# Results for crystals that contain phosphorus: Debye temperature, density and estimated Vickers hardness

Calculated values of Debye temperature, density and estimated Vickers hardness follow for 7 crystals that contain phosphorus. Method: PBE+D3(BJ). Program: CP2K.

| crystal | structure | elastic Debye temperature (K) | density (g/cm³) | estimated Vickers hardness (GPa) |
|---|---|---|---|---|
| AlInSbP | P3m1 | 279.77 | 4.5 | 4.35 |
| In3AsP2 | P3m1 | 267.76 | 5.0 | 4.37 |
| AlInP2 | R3m | 376.22 | 3.7 | 5.78 |
| Al4SbAs2P | Pm | 383.13 | 3.6 | 6.01 |
| GaP | zinc blende | 432.15 | 4.1 | 7.94 |
| InP | zinc blende | 290.20 | 4.7 | 4.72 |
| Al4AsP3 | Amm2 | 496.61 | 2.7 | 7.06 |

On the whole, the Debye temperature is lower where the density is higher. GaP goes against this. Its density is higher than that of AlInP2 (4.1 g/cm³ against 3.7 g/cm³), yet its Debye temperature is higher (432.15 K against 376.22 K). Of the crystals listed, In3AsP2 has the highest density (5.0 g/cm³). The lowest belongs to Al4AsP3 (2.7 g/cm³).